Calculated electron affinity, surface energy, ionisation energy and band gap are tabulated for 8 films with (100) faces that contain sulfur. Calculations were done with r2SCAN in GPAW 26.7.0.

| crystal | crystal structure | film | electron affinity (eV) | surface energy (J/m²) | ionisation energy (eV) | band gap (eV) |
|---|---|---|---|---|---|---|
| CsCSN(100) | Pnma | 12.3 Å | 0.92 | 0.13 | 5.77 | 4.9 |
| Cd2SeS(100) | Pmn2_1 | 6.4 Å | 4.00 | 0.44 | 5.99 | 2.0 |
| ZrSO(100) | P4/nmm | 9.0 Å | 4.24 | 0.99 | 6.19 | 1.9 |
| RbKS3(100) | Cmc2_1 | 14.7 Å | 3.13 | 0.30 | 4.78 | 1.7 |
| Cd3TeSeS(100) | Imm2 | 8.7 Å | 4.11 | 0.33 | 5.67 | 1.6 |
| Zn2CdS3(100) | Cmc2_1 | 5.9 Å | 3.57 | 0.49 | 6.66 | 3.1 |
| Cd3Se2S(100) | I-4m2 | 8.6 Å | 4.21 | 0.38 | 6.03 | 1.8 |
| Cd5SeS4(100) | Imm2 | 8.3 Å | 4.20 | 0.43 | 6.20 | 2.0 |

A higher ionisation energy mostly goes with a higher surface energy here. Compare CsCSN(100) (ionisation energy 5.77 eV, surface energy 0.13 J/m²) with RbKS3(100) (ionisation energy 4.78 eV, surface energy 0.30 J/m²). CsCSN(100) has the higher ionisation energy, yet the lower surface energy. ZrSO(100) has the highest surface energy in the table, at 0.99 J/m². CsCSN(100) has the lowest, at 0.13 J/m². With almost equal ionisation energy, 6.19 eV for ZrSO(100) and 6.20 eV for Cd5SeS4(100), the two still differ clearly in surface energy (0.99 J/m² and 0.43 J/m²).